I ran MACE-MPA-0 calculations in MACE 0.3.16 for 14 crystals that contain palladium. The table gives their bulk modulus, Young's modulus and density.

| crystal | structure | bulk modulus (GPa) | Young's modulus (GPa) | density (g/cm³) |
|---|---|---|---|---|
| Co2PdRuSi8 | P2/m | 166.61 | 100 | 5.34 |
| SrPdO2 | P4/mmm | 95.97 | 123 | 6.40 |
| Mn2Ni3Pd3N2 | P4mm | 158.98 | 141 | 8.50 |
| PrPd2Sb2 | I4/mmm | 80.26 | 62 | 8.62 |
| Pd4SiGe3 | Pm | 115.96 | 116 | 8.72 |
| Al2Ga2Pd7 | P-6m2 | 130.29 | 48 | 8.90 |
| Ni3Pd2Ir3Si8 | Cm | 171.45 | 199 | 9.00 |
| NiPd4Pt3Si8 | Pm | 158.82 | 171 | 9.18 |
| Ni7Cu4PdSn4 | Pmmm | 142.13 | 154 | 9.47 |
| Pd3PtSi2Ge2 | Cm | 135.11 | 135 | 9.48 |
| Co4Pd | Immm | 181.61 | 233 | 9.49 |
| CoNi2Pd3 | Amm2 | 171.22 | 157 | 10.22 |
| ThHf3Pd12 | P-3m1 | 177.18 | 192 | 12.61 |
| CoNiPdPt | Pmmm | 201.66 | 225 | 12.94 |

CoNiPdPt has the highest density in the table, at 12.94 g/cm³. Co2PdRuSi8 has the lowest, at 5.34 g/cm³. Crystals with a higher density mostly have a higher Young's modulus as well. It is a tendency, not a strict rule. Against this, Al2Ga2Pd7 has a higher density than SrPdO2 (8.90 g/cm³ against 6.40 g/cm³). Its Young's modulus, 48 GPa, is lower than that of SrPdO2, 123 GPa. Another exception is Pd3PtSi2Ge2 compared with Ni3Pd2Ir3Si8. Pd3PtSi2Ge2 has the higher density, at 9.48 g/cm³ against 9.00 g/cm³. Its Young's modulus is nonetheless lower, at 135 GPa against 199 GPa for Ni3Pd2Ir3Si8. With 9.47 g/cm³ and 9.49 g/cm³, Ni7Cu4PdSn4 and Co4Pd are close in density. In Young's modulus they are not, at 154 GPa against 233 GPa.